**The elastic constant C13 and Young's modulus of crystals that contain bismuth, calculated**

Calculated values of elastic constant C13 and Young's modulus follow for 10 crystals that contain bismuth. Method: PET-MAD-S 1.6. Program: UPET.

| crystal | structure | C13 (GPa) | Young's modulus (GPa) |
|---|---|---|---|
| InPt6Bi | P4/mmm | 146.19 | 156.92 |
| Bi2TeO2 | I4/mmm | 40.60 | 88.97 |
| Ga2InBi2P | I-4m2 | 34.73 | 57.51 |
| AlGa4Bi5 | I-4 | 30.86 | 59.68 |
| HgSnBi2 | R3m | 23.90 | 24.07 |
| GaInBiAs | R3m | 23.81 | 65.64 |
| CdSnBiSb | R3m | 20.14 | 34.84 |
| Ca4ZnBi | P4mm | 17.99 | 44.10 |
| NaMgBi | P4/nmm | 15.41 | 44.56 |
| BaBi2 | P6/mmm | 9.60 | 25.28 |

The elastic constant C13 ranges from 9.60 GPa for BaBi2 to 146.19 GPa for InPt6Bi. As a rule, though with exceptions, a crystal with a higher elastic constant C13 here also has a higher Young's modulus. Not every pair follows the tendency. HgSnBi2 has a higher elastic constant C13 than NaMgBi (23.90 GPa and 15.41 GPa), but its Young's modulus is lower (24.07 GPa and 44.56 GPa). Mean elastic constant C13: 68.24 GPa for the 3 crystals that contain indium, 22.64 GPa for the rest.